Oxygen vacancies in crystals that contain oxygen: gap between filled and empty levels and defect formation energy

Here are 19 oxygen vacancies in crystals that contain oxygen, each with its gap between filled and empty levels and defect formation energy as calculated with PBE in ABINIT.

```
crystal     crystal structure                                                     defect  gap between filled and empty levels (eV)  defect formation energy (eV)
HfO2                   P2_1/c                  O vacancy (3-fold site), cell of 23 atoms                                      1.04                           1.1
Ga2O3                    C2/m                  O vacancy (site 2 of 3), cell of 29 atoms                                      1.78                           1.4
Al2O3                    R-3c                                O vacancy, cell of 39 atoms                                      3.96                           1.8
NbSbO5                     Cc                 O vacancy (next to 2 Sb), cell of 27 atoms                                      1.58                           1.9
SiSn3O8                   R-3                 O vacancy (next to 3 Sn), cell of 23 atoms                                      1.08                           2.8
CsLiSO4                  P6_3                  O vacancy (5-fold site), cell of 27 atoms                                      3.83                           3.1
PbCO4                  I4_1md                  O vacancy (1-fold site), cell of 23 atoms                                      0.15                           3.3
Si2GeSnO8                Cmmm        O vacancy (next to 1 Ge and 2 Si), cell of 23 atoms                                      2.57                           4.0
SiCO4                  C222_1                  O vacancy (site 2 of 2), cell of 23 atoms                                      5.88                           4.1
SnSiO4               I4_1/amd                                O vacancy, cell of 35 atoms                                      1.71                           4.3
ZrTiPb2O6                Amm2                 O vacancy (next to 2 Ti), cell of 29 atoms                                      0.79                           4.4
TiSnPb2O6                Amm2                 O vacancy (next to 2 Ti), cell of 29 atoms                                      0.43                           4.4
NbAlPb2O6              P4/mmm                 O vacancy (next to 2 Al), cell of 29 atoms                                      0.00                           4.6
ScAlGa2O6                  Cm        O vacancy (next to 1 Ga and 2 Sc), cell of 29 atoms                                      2.62                           4.6
Al3GaO6                    Cm                  O vacancy (site 1 of 6), cell of 29 atoms                                      3.25                           4.7
Zn2Ga3InO8               R-3m        O vacancy (next to 3 Ga and 1 Zn), cell of 27 atoms                                      0.28                           4.8
Mg2Al3GaO8               C2/m  O vacancy (next to 2 Al, 1 Ga and 1 Mg), cell of 27 atoms                                      2.58                           5.8
Ta2O5                    Pbam                  O vacancy (site 2 of 3), cell of 27 atoms                                      0.88                           6.0
MgBeO2                   P3m1        O vacancy (next to 3 Be and 1 Mg), cell of 35 atoms                                      1.87                           6.1
```

Of all entries, the O vacancy in SiCO4 has the largest gap between filled and empty levels (5.88 eV) and the O vacancy in NbAlPb2O6 the smallest gap between filled and empty levels (0.00 eV). In this set, the defect formation energy and the gap between filled and empty levels seem to vary independently of each other. Averaged over the 4 crystals that contain lead, the gap between filled and empty levels is 0.34 eV. For the others it is 2.33 eV. These energies are for neutral defects, taking the pure elements as the source and sink of atoms.